## Static permittivity, effective electron mass, Debye temperature and electronic permittivity across crystals that contain oxygen

The following table gathers the static permittivity, effective electron mass, Debye temperature and electronic permittivity of 12 crystals that contain oxygen. All values come from calculations with PBEsol, carried out in Quantum ESPRESSO 7.5.

| crystal | static relative permittivity | electron mass (mₑ) | elastic Debye temperature (K) | electronic relative permittivity |
|---|---|---|---|---|
| CdSO4 (I-4) | 5.53 | 0.66 | 135 | 2.421 |
| LiIO3 (P6_3) | 8.96 | 0.74 | 338 | 4.057 |
| NaSbO3 (R-3) | 8.01 | 0.39 | 389 | 3.359 |
| MgZnO2 (P3m1) | 7.70 | 0.26 | 463 | 3.814 |
| Li2PdO2 (Immm) | 12.06 | 0.84 | 470 | 5.496 |
| GaInO3 (P6_3/mmc) | 12.81 | 0.19 | 498 | 4.612 |
| HfO2 (Pca2_1) | 21.29 | 1.85 | 500 | 4.968 |
| ScInO3 (R3c) | 16.79 | 0.39 | 512 | 4.788 |
| AlCuO2 (P6_3/mmc) | 9.57 | 0.69 | 623 | 5.779 |
| ZrHfSi2O8 (I-4m2) | 12.23 | 1.87 | 641 | 4.053 |
| CaO (rock salt) | 15.64 | 0.55 | 668 | 3.842 |
| ScAlO3 (R3c) | 15.47 | 2.67 | 787 | 4.226 |

In the table, ScAlO3 has the highest Debye temperature and CdSO4 the lowest, with values of 787 K and 135 K respectively. We can see a general tendency here: where the Debye temperature is higher, the static permittivity is mostly higher as well.

AlCuO2 is one case that doesn't fit. Its Debye temperature of 623 K is higher than the 498 K of GaInO3. Its static permittivity of 9.57 is lower than the 12.81 of GaInO3. With 498 K and 500 K, GaInO3 and HfO2 hardly differ in Debye temperature, and yet the static permittivity of GaInO3, 12.81, is clearly distinct from that of HfO2, 21.29.